## A comparison of crystals of space group P4/mmm that contain oxygen by band gaps

For this report I calculated the band gaps of 9 crystals of space group P4/mmm that contain oxygen with LAK, using VASP 6.6.1, and the results are collected in the table. All structures were taken from an earlier relaxation with LDA. The mean atomic mass follows from the formula of each crystal and was not obtained from the calculations.

```
crystal    band gap (eV)  mean atomic mass (u)
Ba2TaFeO6           0.00                  60.7
Ba2HfTiO6           2.44                  59.7
Ba2TiSnO6           2.51                  53.7
La2AlRuO6           0.00                  50.2
Sr2NbSnO6           0.00                  48.3
Sr2TiSnO6           2.63                  43.8
BaSrTi2O6           2.49                  41.7
SrCaZr2O6           4.14                  40.6
Ca2TiSnO6           2.54                  34.3
```

For Ca2TiSnO6 2.54 eV, Sr2TiSnO6 2.63 eV, Ba2TiSnO6 2.51 eV, where only one element changes down a group, I found that the band gap neither increases nor decreases throughout. As far as I can see, the band gap tends to be smaller where the mean atomic mass is higher, with some exceptions. An example that breaks the pattern is Ba2HfTiO6 compared with La2AlRuO6. Its mean atomic mass (59.7 u) is higher than that of La2AlRuO6 (50.2 u), and still its band gap (2.44 eV) is larger than the 0.00 eV of La2AlRuO6. If I only take the 5 crystals that contain titanium, the mean band gap is 2.52 eV. The other crystals give a mean of 1.03 eV.